This table gives calculated values of the density of states near the Fermi level and maximum atomic spin moment for 6 films that contain copper. All values come from LDA (VWN) calculations run in FLEUR. The structures used here come from an earlier relaxation with PBEsol, not with the method of the present calculations.

```
crystal          crystal structure                    film  DOS within 0.2 eV of the Fermi level (states/eV per atom)  max. spin moment of an atom (μB)
Co3CuPd(001)                     –  8 Å, Cu at the surface                                                      1.185                             1.814
AlCo2Cu(001)                     –  8 Å, Al at the surface                                                      1.137                             1.295
AlInCo4Cu2(001)                  –  8 Å, In at the surface                                                      1.093                             1.403
NiCu(11-20)                   R-3m                   7.4 Å                                                      1.057                             0.474
FeCu(110)                   P4/mmm                   8.7 Å                                                      1.015                             2.787
CoCu(10-10)                  P-3m1                   8.6 Å                                                      0.720                             1.677
```

With 1.185 states/eV per atom, the density of states near the Fermi level of Co3CuPd(001) is the highest in this table. The density of states near the Fermi level of CoCu(10-10), 0.720 states/eV per atom, is the lowest. The maximum atomic spin moment and the density of states near the Fermi level vary here without any evident relation to each other.